Calculated values of the maximum shift of a host atom and maximum atomic spin moment are given below for 12 point defects in crystals that contain arsenic. They were obtained with PBE, using VASP.

```
crystal    crystal structure                                                                              defect  max. shift of a host atom (Å)  max. spin moment of an atom (μB)
AlAs             zinc blende                                                 Al-on-As antisite, cell of 54 atoms                           0.09                              0.16
InNi6As               P4/mmm                                                 In-on-As antisite, cell of 32 atoms                           0.09                              0.09
Tl3AsSe3                 R3m                                                 As-on-Se antisite, cell of 28 atoms                           0.12                              0.24
Ga5As3P2               I-4m2                                          Ga vacancy (next to 4 P), cell of 29 atoms                           0.13                              0.08
Al3As2P                I-4m2                                                 Al-on-As antisite, cell of 30 atoms                           0.14                              0.15
AlFe6AsN2              I-42m                                  Al-on-Fe antisite (13-fold site), cell of 40 atoms                           0.16                              1.74
Al4AsP3                P-4m2  P vacancy (site 2 of 2), +1.5% biaxial strain in the (001) plane, cell of 31 atoms                           0.20                              0.05
EuAgAs              P6_3/mmc                                                        As vacancy, cell of 23 atoms                           0.28                              6.59
CoAs3                   Im-3                                                   Co interstitial, cell of 33 atoms                           0.34                              0.51
CaMgAsBr                Pmm2                                                        Mg vacancy, cell of 31 atoms                           0.37                              0.33
In2AsP                 P-4m2                                                   As interstitial, cell of 33 atoms                           1.16                              0.16
InAs             zinc blende                                                   As interstitial, cell of 33 atoms                           1.36                              0.14
```

The maximum atomic spin moment ranges from 0.05 μB for the P vacancy in Al4AsP3 to 6.59 μB for the As vacancy in EuAgAs. No clear relation between the maximum atomic spin moment and the maximum shift of a host atom can be discerned in this table.